Below are the band gaps of 14 crystals of space group C2. The calculations used GLLB-SC as implemented in GPAW 26.7.0. Structure relaxation was done separately, with PBEsol, before these runs. Unlike the other columns, the mean atomic mass is fixed by the formula alone.

| crystal | band gap (eV) | mean atomic mass (u) |
|---|---|---|
| Ga3SbAs2 | 0.6 | 80.1 |
| SiSnSe4 | 2.0 | 77.1 |
| HfTiSe2S2 | 2.5 | 74.7 |
| SiSnSe2S2 | 3.0 | 61.5 |
| Zr3Si3N8 | 3.3 | 33.6 |
| Al2Ag2SeS3 | 3.4 | 55.6 |
| Sc2Al2GaInN6 | 3.7 | 34.4 |
| Si3Ge3N8 | 4.7 | 29.6 |
| Al2B3N5 | 5.6 | 15.6 |
| NaLiTa2Ge2O10 | 6.0 | 43.6 |
| Si4GeSnO12 | 6.8 | 27.5 |
| TiSi2O6 | 6.9 | 22.2 |
| AlB2BiO6 | 7.1 | 35.4 |
| SiO2 | 10.3 | 20.0 |

Compared pair by pair, the crystal whose mean atomic mass is higher usually has the smaller band gap. AlB2BiO6 and Al2B3N5 go against this tendency. AlB2BiO6 has the higher mean atomic mass (35.4 u against 15.6 u), yet its band gap is larger: 7.1 eV against 5.6 eV. The same happens with NaLiTa2Ge2O10 and Zr3Si3N8: NaLiTa2Ge2O10 has the higher mean atomic mass, 43.6 u versus 33.6 u, while its band gap, 6.0 eV, is larger than that of Zr3Si3N8, 3.3 eV.